The table lists volume per atom and minimum direct gap for 9 crystals of space group Cmcm, calculated with r2SCAN in VASP 6.6.1.

<table>
<tr><th>crystal</th><th>volume per atom (Å³)</th><th>minimum direct gap (eV)</th></tr>
<tr><td>C</td><td>6.1</td><td>3.7</td></tr>
<tr><td>VAlO4</td><td>10.8</td><td>3.5</td></tr>
<tr><td>SrSnO3</td><td>13.3</td><td>3.1</td></tr>
<tr><td>NaTaO3</td><td>11.8</td><td>2.9</td></tr>
<tr><td>NaNbO3</td><td>11.8</td><td>2.2</td></tr>
<tr><td>Ta3N5</td><td>12.8</td><td>1.8</td></tr>
<tr><td>BiPSe4</td><td>31.1</td><td>0.6</td></tr>
<tr><td>Li2AgSb</td><td>20.7</td><td>0.5</td></tr>
<tr><td>Li2AgBi</td><td>21.8</td><td>0.5</td></tr>
</table>

Crystals with a larger minimum direct gap mostly have a smaller volume per atom. The tendency does not hold for SrSnO3 and NaNbO3. The minimum direct gap of SrSnO3 is larger, at 3.1 eV against 2.2 eV, but its volume per atom is larger: 13.3 Å³ against 11.8 Å³. For the 4 crystals that contain oxygen, the mean minimum direct gap is 2.9 eV. For all other crystals it is 1.4 eV.